### Films with (11-20) faces: minimum direct gap and ionisation energy

Here are 11 films with (11-20) faces with their minimum direct gap and ionisation energy. These values come from WC calculations run in SIESTA 5.4.2. The crystal structures were relaxed beforehand with PBE, not with the method used for these values.

```
crystal,crystal structure,film,minimum direct gap (eV),ionisation energy (eV)
TiSiC2(11-20),P3m1,8.0 Å,0.8,4.2
HfSiC2(11-20),R3m,9.9 Å,0.9,3.5
In2CO(11-20),R3m,3.7 Å,1.1,5.0
AgBiAsI(11-20),P3m1,4.3 Å,1.3,4.9
GaAlP2(11-20),R3m,11.7 Å,1.6,5.4
Ga2AsP(11-20),R3m,4.0 Å,2.0,5.4
CdZnS2(11-20),R3m,6.0 Å,2.2,6.0
MgZnO2(11-20),P3m1,6.6 Å,2.3,5.6
SiC(11-20),wurtzite,"6.2 Å, H-capped",3.3,5.3
CsK3Cl4(11-20),R-3m,11.6 Å,4.6,5.4
Ca2ClF3(11-20),R3m,3.9 Å,5.9,6.7
```

There is a general tendency for the minimum direct gap to be larger when the ionisation energy is higher, but it is a tendency, not a strict rule. For CdZnS2(11-20) and CsK3Cl4(11-20), the ionisation energy is 6.0 eV and 5.4 eV, and the minimum direct gap is 2.2 eV and 4.6 eV. Here the crystal with the higher ionisation energy has the smaller minimum direct gap, against the tendency. If you take the 3 entries that contain silicon, their ionisation energy averages 4.3 eV. For the others the average is 5.5 eV.